**Crystals that contain silicon: maximum zone-centre phonon frequency without LO shift and mean nearest-neighbour distance**

Calculated maximum zone-centre phonon frequency without LO shift and mean nearest-neighbour distance of 12 crystals that contain silicon. Method SevenNet-l3i5, program SevenNet.

<table>
<tr><th>crystal</th><th>max. phonon at Γ, no LO shift (cm⁻¹)</th><th>mean nearest-neighbour distance (Å)</th></tr>
<tr><td>CoPtSi2 (P2_1/m)</td><td>363</td><td>2.314</td></tr>
<tr><td>Ta2VSi6 (Fmmm)</td><td>429</td><td>2.626</td></tr>
<tr><td>Si5Sn7 (P3m1)</td><td>394</td><td>2.628</td></tr>
<tr><td>TiSiN2O (Cc)</td><td>932</td><td>1.720</td></tr>
<tr><td>WSi2PbO8 (Pmmm)</td><td>847</td><td>1.901</td></tr>
<tr><td>NbSiC2 (P6_3mc)</td><td>709</td><td>1.953</td></tr>
<tr><td>RuSi2 (fluorite)</td><td>271</td><td>2.463</td></tr>
<tr><td>TaVSi4 (Amm2)</td><td>454</td><td>2.493</td></tr>
<tr><td>ZnCu2SiS4 (Pmn2_1)</td><td>484</td><td>2.215</td></tr>
<tr><td>Si3Ge (P3m1)</td><td>421</td><td>2.386</td></tr>
<tr><td>Zr2HfSiO8 (Pmm2)</td><td>740</td><td>1.997</td></tr>
<tr><td>Si2GeSnO8 (Imm2)</td><td>870</td><td>1.816</td></tr>
</table>

Mean nearest-neighbour distance tends to fall as maximum zone-centre phonon frequency without LO shift rises in this table. An exception is Ta2VSi6: its maximum zone-centre phonon frequency without LO shift is higher than that of CoPtSi2 (429 cm⁻¹ against 363 cm⁻¹), yet its mean nearest-neighbour distance is larger (2.626 Å against 2.314 Å). The same holds for Si5Sn7 against RuSi2, where the maximum zone-centre phonon frequency without LO shift is higher for Si5Sn7 (394 cm⁻¹ against 271 cm⁻¹) while the mean nearest-neighbour distance is larger (2.628 Å against 2.463 Å). The highest maximum zone-centre phonon frequency without LO shift belongs to TiSiN2O at 932 cm⁻¹, the lowest maximum zone-centre phonon frequency without LO shift to RuSi2 at 271 cm⁻¹. Crystals that contain oxygen (4 of them) average 847 cm⁻¹ in maximum zone-centre phonon frequency without LO shift, against 441 cm⁻¹ for the others.